For 12 crystals with the rock-salt structure, the volumes per atom were computed with PBEsol+D3(BJ). The program used was VASP. The table summarises the results. Unlike the other columns, the mean atomic mass does not come from the calculations but from the formula of each crystal.

```
crystal  mean atomic mass (u)  volume per atom (Å³)
LaSb                   130.34                 32.21
PbTe                   167.40                 32.00
BaS                     84.70                 31.10
PbSe                   143.09                 27.32
HgTe                   164.09                 25.98
PbS                    119.63                 24.79
SnS                     75.38                 22.87
YS                      60.48                 19.69
KF                      29.05                 17.92
LiCl                    21.20                 15.35
TaN                     97.48                 10.29
VH                      25.98                  7.15
```

Broadly speaking, the mean atomic mass increases with the volume per atom in this set, so that a larger volume per atom generally means a higher mean atomic mass. The trend does not hold for YS and TaN. Although the volume per atom of YS is larger (19.69 Å³ compared with 10.29 Å³), its mean atomic mass of 60.48 u is lower than the 97.48 u of TaN. The series PbS 24.79 Å³, PbSe 27.32 Å³, PbTe 32.00 Å³ is instructive. Only one element changes, moving down a group of the periodic table, and the volume per atom rises at every step.